These are calculated values, not measured ones: minimum optical phonon frequencies for 8 crystals of space group I4/mmm, computed with PBEsol using VASP 6.6.1. Unlike the other columns, the mean atomic mass comes from the formula, not from the calculations.

| crystal | mean atomic mass (u) | min. optical phonon at Γ (cm⁻¹) |
|---|---|---|
| Au5BrCl4 | 120.7 | -46 |
| InS | 73.4 | 64 |
| Zr3Ag | 95.4 | 79 |
| NiW2 | 142.1 | 117 |
| Al3Sn | 49.9 | 118 |
| AlRh2 | 77.6 | 124 |
| Al2Co | 37.6 | 233 |
| Li2Sc | 19.6 | 236 |

Li2Sc has the highest minimum optical phonon frequency in the table at 236 cm⁻¹, and Au5BrCl4 the lowest minimum optical phonon frequency at -46 cm⁻¹. The minimum optical phonon frequency and the mean atomic mass tend to move in opposite directions in this table. The trend breaks for NiW2 and InS. Although NiW2 has the higher minimum optical phonon frequency of the two (117 cm⁻¹ and 64 cm⁻¹), its mean atomic mass is higher, at 142.1 u against 73.4 u. Compare NiW2 and Al3Sn: almost equal in minimum optical phonon frequency (117 cm⁻¹ vs. 118 cm⁻¹), yet the mean atomic mass differs clearly (142.1 u vs. 49.9 u).

The table lists imaginary phonon frequencies as negative numbers. If one appears, the structure in this form is not stable.